**Screening of crystals of two elements by effective hole mass and band gap**

Here are 12 crystals of two elements with their effective hole mass and band gap. Every value was computed with r2SCAN+rVV10, and the runs were done in VASP. All calculations start from structures relaxed earlier with HSE06+D3.

```json
[
  {"crystal": "Te2C", "structure": "Pnma", "hole mass (mₑ)": 0.8, "band gap (eV)": 1.177},
  {"crystal": "GaS", "structure": "R-3m", "hole mass (mₑ)": 0.5, "band gap (eV)": 2.085},
  {"crystal": "WS2", "structure": "P6_3/mmc", "hole mass (mₑ)": 0.7, "band gap (eV)": 1.214},
  {"crystal": "Sb2S3", "structure": "Pnma", "hole mass (mₑ)": 0.7, "band gap (eV)": 1.471},
  {"crystal": "Se2C", "structure": "Pnma", "hole mass (mₑ)": 1.6, "band gap (eV)": 2.635},
  {"crystal": "CS2", "structure": "Pnma", "hole mass (mₑ)": 2.2, "band gap (eV)": 3.451},
  {"crystal": "H3C5", "structure": "P2_1/c", "hole mass (mₑ)": 1.5, "band gap (eV)": 2.697},
  {"crystal": "SnS2", "structure": "P2_1/c", "hole mass (mₑ)": 0.8, "band gap (eV)": 2.373},
  {"crystal": "CO2", "structure": "Pnma", "hole mass (mₑ)": 4.2, "band gap (eV)": 7.172},
  {"crystal": "MoS2", "structure": "R3m", "hole mass (mₑ)": 0.8, "band gap (eV)": 1.088},
  {"crystal": "SiS2", "structure": "P2_1/c", "hole mass (mₑ)": 1.6, "band gap (eV)": 3.582},
  {"crystal": "CS14", "structure": "R-3m", "hole mass (mₑ)": 3.0, "band gap (eV)": 2.766}
]
```

As a rule, though not without exceptions, a crystal with a larger effective hole mass in this table also has a larger band gap. An exception to this trend shows up with MoS2 and GaS. Although MoS2 has the larger effective hole mass of the two (0.8 mₑ against 0.5 mₑ), its band gap is smaller, at 1.088 eV against 2.085 eV. The largest band gap belongs to CO2 and the smallest band gap to MoS2, with 7.172 eV and 1.088 eV respectively.